## Crystals of space group R-3m: density of states near the Fermi level, density and mean nearest-neighbour distance

We ran PBEsol calculations in VASP 6.6.1 for 7 crystals of space group R-3m and report their density of states near the Fermi level, density and mean nearest-neighbour distance in the following table.

| crystal | DOS within 0.2 eV of the Fermi level (states/eV per atom) | density (g/cm³) | mean nearest-neighbour distance (Å) |
|---|---|---|---|
| NaLi6Sc | 0.826 | 1.0 | 2.973 |
| TiS | 0.792 | 4.5 | 2.405 |
| Sr2InTlCd4 | 0.392 | 7.6 | 3.202 |
| SmLuTe2 | 2.195 | 8.4 | 3.031 |
| TaNb2VN4 | 0.581 | 9.8 | 2.138 |
| TaAgAs2 | 0.390 | 10.1 | 2.687 |
| HfTaNb2N4 | 0.374 | 11.7 | 2.194 |

The density ranges from 1.0 g/cm³ for NaLi6Sc to 11.7 g/cm³ for HfTaNb2N4. In most cases, the crystal with the higher density of states near the Fermi level has the lower density. An example that does not fit is SmLuTe2, whose density of states near the Fermi level (2.195 states/eV per atom) is higher than that of TiS (0.792 states/eV per atom), although its density (8.4 g/cm³) is higher than that of TiS (4.5 g/cm³). For the 3 entries that contain tantalum, the density averages 10.5 g/cm³. The remaining entries average 5.4 g/cm³.